### Lattice parameter c, formation energy and band gap of crystals of space group Pmm2 that contain tellurium

Calculated lattice parameter c, formation energy and band gap of 17 crystals of space group Pmm2 that contain tellurium. Method LDA, program SIESTA.

```json
[
  {"crystal": "Mg3CdTe2SeS", "c (Å)": 6.03, "formation energy (eV/atom)": -0.9218, "band gap (eV)": 1.507},
  {"crystal": "Mg3CdTe3Se", "c (Å)": 6.26, "formation energy (eV/atom)": -0.7675, "band gap (eV)": 1.724},
  {"crystal": "MgCdTeSe", "c (Å)": 6.15, "formation energy (eV/atom)": -0.7203, "band gap (eV)": 1.265},
  {"crystal": "MgZnTeSe", "c (Å)": 6.03, "formation energy (eV/atom)": -0.6895, "band gap (eV)": 1.319},
  {"crystal": "Mg2Zn2Te3S", "c (Å)": 6.00, "formation energy (eV/atom)": -0.6577, "band gap (eV)": 1.185},
  {"crystal": "Mg2ZnHgTe3S", "c (Å)": 6.00, "formation energy (eV/atom)": -0.6170, "band gap (eV)": 0.643},
  {"crystal": "MgHgTeSe", "c (Å)": 6.09, "formation energy (eV/atom)": -0.5758, "band gap (eV)": 0.576},
  {"crystal": "Mg2Hg2Te3S", "c (Å)": 6.04, "formation energy (eV/atom)": -0.5716, "band gap (eV)": 0.504},
  {"crystal": "MgMnTeSe", "c (Å)": 5.99, "formation energy (eV/atom)": -0.4022, "band gap (eV)": 0.358},
  {"crystal": "PdPtTeS", "c (Å)": 6.54, "formation energy (eV/atom)": -0.2246, "band gap (eV)": 0.000},
  {"crystal": "WMo3Te8", "c (Å)": 6.06, "formation energy (eV/atom)": -0.2000, "band gap (eV)": 0.581},
  {"crystal": "BeCd2HgTe4", "c (Å)": 6.27, "formation energy (eV/atom)": -0.1931, "band gap (eV)": 0.722},
  {"crystal": "ReWMo2Te8", "c (Å)": 6.07, "formation energy (eV/atom)": -0.0768, "band gap (eV)": 0.000},
  {"crystal": "PdPtTeSe", "c (Å)": 6.74, "formation energy (eV/atom)": -0.0474, "band gap (eV)": 0.000},
  {"crystal": "Na2Mg2TeC", "c (Å)": 7.28, "formation energy (eV/atom)": 0.0743, "band gap (eV)": 0.000},
  {"crystal": "Na2Zn2TeC", "c (Å)": 7.04, "formation energy (eV/atom)": 0.1217, "band gap (eV)": 0.225},
  {"crystal": "Na2Cd2TeC", "c (Å)": 7.46, "formation energy (eV/atom)": 0.2551, "band gap (eV)": 0.000}
]
```

Where band gap is larger, formation energy is mostly lower. BeCd2HgTe4 and Mg2Hg2Te3S go against this. BeCd2HgTe4 has the larger band gap (0.722 eV against 0.504 eV) but a higher formation energy (-0.1931 eV/atom against -0.5716 eV/atom).

Likewise, Na2Zn2TeC has a larger band gap than PdPtTeS (0.225 eV against 0.000 eV) but a higher formation energy (0.1217 eV/atom against -0.2246 eV/atom). Going down the group in MgZnTeSe 1.319 eV, MgCdTeSe 1.265 eV, MgHgTeSe 0.576 eV, band gap falls at every step. Crystals that contain magnesium (10 of them) average 0.908 eV in band gap, against 0.218 eV for the others.